**Crystals of four elements compared by volume per atom, formation energy and density**

For 10 crystals of four elements, we calculated the volume per atom, formation energy and density with MACE-MPA-0, using MACE. The results are collected in the table that follows.

| crystal | structure | volume per atom (Å³) | formation energy (eV/atom) | density (g/cm³) |
|---|---|---|---|---|
| KTlPb2I6 | Amm2 | 44.1 | −0.98 | 5.3 |
| Ca3HfAs2C | P-6m2 | 25.1 | −0.44 | 4.3 |
| Al2Ga3InP6 | C2 | 21.8 | −0.45 | 3.6 |
| Zr4SeC2S | P-3m1 | 16.1 | −1.29 | 6.5 |
| Al9AgIrRu | P4mm | 14.9 | −0.26 | 6.0 |
| HfVCoSi2 | I-4m2 | 14.5 | −0.56 | 7.9 |
| NbAg2BiO6 | R3 | 14.4 | −1.31 | 7.1 |
| TaNb3CN3 | R3m | 11.1 | −0.87 | 9.6 |
| ZrHfNb2O8 | P2/m | 10.9 | −2.99 | 7.4 |
| HfTi3Nb2N6 | P3m1 | 10.4 | −1.51 | 7.9 |

No crystal here exceeds TaNb3CN3 in density, which reaches 9.6 g/cm³, and none falls below Al2Ga3InP6, at 3.6 g/cm³. There is a general tendency in the table for a larger volume per atom to go along with a lower density.

Compare KTlPb2I6 and Al2Ga3InP6: the volume per atom is larger for KTlPb2I6 (44.1 Å³, against 21.8 Å³), while the density is higher (5.3 g/cm³, against 3.6 g/cm³). At first it may seem odd that KTlPb2I6 is denser than Al2Ga3InP6 while having the larger volume per atom. The reason is that its atoms are heavier on average, at 141.9 u compared with 47.0 u, and that more than makes up for the extra space. On average, the density is 8.0 g/cm³ for the 4 crystals that contain niobium and 5.6 g/cm³ for the remaining ones.